## Electron affinity, mean nearest-neighbour distance and minimum direct gap across films that contain oxygen

Below are 14 films that contain oxygen. The electron affinity, mean nearest-neighbour distance and minimum direct gap in the table come from PBE calculations run in Quantum ESPRESSO.

```
crystal         crystal structure    film  electron affinity (eV)  mean nearest-neighbour distance (Å)  minimum direct gap (eV)
LiTaO3(0001)                  R-3   4.8 Å                   2.094                                1.941                      4.5
TaAlO4(001)                  C2/m  18.6 Å                   2.966                                1.876                      4.0
SrMoO4(001)                I4_1/a   6.1 Å                   3.282                                1.904                      3.8
LiAlO2(11-20)                R-3m   5.7 Å                   2.486                                1.854                      3.5
Al2O3(0001)                  R-3c   4.4 Å                   2.223                                1.753                      3.4
Li2TaNbO6(010)               Amm2  13.3 Å                   4.278                                1.898                      3.3
LiNbO3(11-20)                 R3c  10.4 Å                   3.505                                1.884                      3.2
YTaO4(100)                   P2_1  10.3 Å                   3.634                                2.006                      3.1
ZrTiO4(010)                    Pc  15.0 Å                   4.333                                1.905                      2.9
MgZnO2(100)                Pmn2_1   5.0 Å                   3.452                                1.920                      2.3
TiO2(100)                  rutile  11.6 Å                   5.539                                1.885                      2.1
NaBiO2(001)                  C2/c   9.6 Å                   2.606                                2.185                      2.0
ZnO(110)              zinc blende   8.2 Å                   4.722                                1.944                      1.3
ZnSnO3(100)                  C2/m  18.9 Å                   5.505                                1.984                      0.7
```

Of all entries, TiO2(100) has the largest electron affinity (5.539 eV), while the electron affinity of LiTaO3(0001) is smallest (2.094 eV). The electron affinity and the minimum direct gap tend to move in opposite directions in this table. Li2TaNbO6(010) and NaBiO2(001) go against this: the electron affinity of Li2TaNbO6(010) is larger (4.278 eV against 2.606 eV), yet its minimum direct gap is larger (3.3 eV against 2.0 eV). For the 3 crystals that contain aluminium, the mean electron affinity comes to 2.558 eV, compared with 3.905 eV for all other entries.